**Point defects in crystals that contain sulfur and their calculated substitution energy and density of states near the Fermi level**

We consider 12 point defects in crystals that contain sulfur. Their substitution energy and density of states near the Fermi level, given in the table, are results of PBE+D3(BJ) calculations carried out in GPAW.

<table>
<tr><th>crystal</th><th>crystal structure</th><th>defect</th><th>substitution energy (eV)</th><th>DOS within 0.4 eV of the Fermi level (states/eV per atom)</th></tr>
<tr><td>PtSeS</td><td>P3m1</td><td>I-doped, cell of 27 atoms</td><td>1.05</td><td>0.249</td></tr>
<tr><td>Ta2ZnS4</td><td>P-3m1</td><td>Cd-doped, cell of 28 atoms</td><td>0.70</td><td>0.264</td></tr>
<tr><td>Pt2Se3S</td><td>P3m1</td><td>Cl-doped, cell of 24 atoms</td><td>0.49</td><td>0.301</td></tr>
<tr><td>ReMoTe2S2</td><td>P3m1</td><td>Sb-doped, cell of 24 atoms</td><td>-0.30</td><td>0.314</td></tr>
<tr><td>NbMoS4</td><td>Pmma</td><td>Sb-doped, cell of 24 atoms</td><td>4.92</td><td>0.392</td></tr>
<tr><td>ReWMo2S8</td><td>Pmm2</td><td>Bi-doped, cell of 24 atoms</td><td>5.92</td><td>0.415</td></tr>
<tr><td>Hf2NbTe4S2</td><td>P3m1</td><td>Se-doped, cell of 36 atoms</td><td>0.55</td><td>0.458</td></tr>
<tr><td>VMoSe2S2</td><td>P3m1</td><td>Sb-doped, cell of 24 atoms</td><td>1.75</td><td>0.468</td></tr>
<tr><td>VMoSeS3</td><td>P3m1</td><td>Sb-doped, cell of 24 atoms</td><td>1.76</td><td>0.504</td></tr>
<tr><td>Ta3NbS8</td><td>Pmm2</td><td>Cl-doped, cell of 24 atoms</td><td>-0.61</td><td>0.551</td></tr>
<tr><td>VSeS</td><td>P6_3mc</td><td>Cl-doped, cell of 24 atoms</td><td>-0.34</td><td>0.611</td></tr>
<tr><td>NbTeS</td><td>P-6m2</td><td>Bi-doped, cell of 24 atoms</td><td>2.52</td><td>0.796</td></tr>
</table>

No clear tendency links the substitution energy with the density of states near the Fermi level in this set of crystals. The highest density of states near the Fermi level in the table belongs to Bi-doped NbTeS (0.796 states/eV per atom), the lowest to I-doped PtSeS (0.249 states/eV per atom). For the 4 crystals that contain niobium, the mean density of states near the Fermi level amounts to 0.549 states/eV per atom, compared with 0.391 states/eV per atom for the remainder of the table. Here the defects are neutral, and the atoms added or removed are exchanged with the pure elements.